Below are the calculated effective hole mass and band gap of 7 crystals that contain germanium. All values come from GFN1-xTB calculations in tblite.

```
crystal,hole mass (mₑ),band gap (eV)
Si5Ge6Sn (Pm),0.16,0.296
Si4Ge5Sn (I-4),0.17,0.427
SiGe (zinc blende),0.21,0.342
Si2GeC3 (P6_3mc),1.05,2.509
Ge5SnC6 (Cm),0.48,2.593
SiGe4SnC6 (Cm),0.56,2.271
Si9Ge5 (C2),0.24,0.337
```

As a tendency, the band gap is larger for the crystals with a larger effective hole mass. Si9Ge5 and Si4Ge5Sn run against this tendency. The effective hole mass is 0.24 mₑ for Si9Ge5 and 0.17 mₑ for Si4Ge5Sn, but the band gap of Si9Ge5, 0.337 eV, is smaller than that of Si4Ge5Sn, 0.427 eV.